**Crystals that contain tellurium: calculated density and maximum zone-centre phonon frequency without LO shift**

Gathered in the table are 9 crystals that contain tellurium, together with their density and maximum zone-centre phonon frequency without LO shift as calculated with Quantum ESPRESSO using PBE.

```
crystal             density (g/cm³)  max. phonon at Γ, no LO shift (cm⁻¹)
CdPbTeSe (R3m)                  7.5                                124.14
YTe (rock salt)                 6.1                                164.25
Zn2Cd2TeSe3 (Pmm2)              5.3                                195.41
Zn3Te2Se (Imm2)                 5.4                                200.29
Hg2TeS (P3m1)                   7.3                                216.60
MgCdTe2 (P3m1)                  4.6                                235.25
Mg2Cd2Te3Se (Amm2)              4.6                                261.21
La2ZnP2Te (P-6m2)               4.4                                417.30
ZnBeTeSe (P3m1)                 5.0                                493.96
```

The data suggest that the density is generally lower in crystals whose maximum zone-centre phonon frequency without LO shift is higher. One pair that goes against it is Hg2TeS and Zn2Cd2TeSe3. Although Hg2TeS has the higher maximum zone-centre phonon frequency without LO shift, 216.60 cm⁻¹ compared with 195.41 cm⁻¹, its density of 7.3 g/cm³ is higher than the 5.3 g/cm³ of Zn2Cd2TeSe3. A mean density of 5.0 g/cm³ is found for the 4 crystals that contain zinc, whereas the others reach an average of 6.0 g/cm³.

Because PBE tends to give slightly larger volumes than those measured, the densities derived from it are usually slightly too low.